Calculations with PBEsol, run in VASP, supplied the density, mean nearest-neighbour distance and density of states near the Fermi level of the 17 crystals that contain tantalum collected in the table below. The mean atomic mass does not come from the calculations at all but simply from the composition in the formula.

```
crystal,structure,density (g/cm³),mean nearest-neighbour distance (Å),mean atomic mass (u),DOS within 0.2 eV of the Fermi level (states/eV per atom)
TaSi2C3,I-4m2,6.5,1.933,46,0.35
TaV2N3,P-3m1,9.8,2.077,54,0.71
TiTaNbSi6,P2,6.4,2.555,54,0.25
TiTa2Nb2N5,R-3m,10.8,2.165,67,0.45
HfTaVC3,P3m1,11.6,2.173,74,0.28
HfTa2NbC4,P2/m,12.6,2.227,85,0.31
ZrTaSiGe,Pmm2,9.1,2.652,93,0.43
ZrTaC,P3m1,10.5,2.216,95,0.97
Hf2Ta3C5,R-3m,14.0,2.240,96,0.27
Ta2WN3,Amm2,15.6,2.202,98,0.35
HfTa2WSi4,Pm,11.4,2.537,105,0.48
TaAg3,Cu3Au type,12.2,2.894,126,1.79
Zr3Ta2,P3m1,10.4,2.997,127,1.43
Ta3Cu2,P-3m1,13.7,2.581,134,0.68
TiTa2,P-3m1,13.1,2.795,137,1.59
TaNbRe2,C2/m,16.9,2.728,162,0.56
TaIr2Mo,P4/mmm,18.2,2.743,165,0.69
```

The highest density in the table belongs to TaIr2Mo, at 18.2 g/cm³, while TiTaNbSi6 sits at the other end with 6.4 g/cm³. In most cases, the crystals with the higher density are also the ones with the higher mean atomic mass. The comparison between HfTa2NbC4 and Zr3Ta2 breaks the pattern. The density is 12.6 g/cm³ for HfTa2NbC4 and 10.4 g/cm³ for Zr3Ta2, but the mean atomic mass of HfTa2NbC4, 85 u, is lower than the 127 u found for Zr3Ta2. At first sight it seems odd that Zr3Ta2 is the less dense of the two, since its atoms are heavier than those of HfTa2NbC4. The explanation lies in space: each atom of Zr3Ta2 takes up 20.304 Å³ on average, against 11.243 Å³ for HfTa2NbC4, and that more than offsets the extra mass. Averaged over the 4 crystals that contain silicon, the density comes to 8.3 g/cm³. The remaining crystals average 13.0 g/cm³.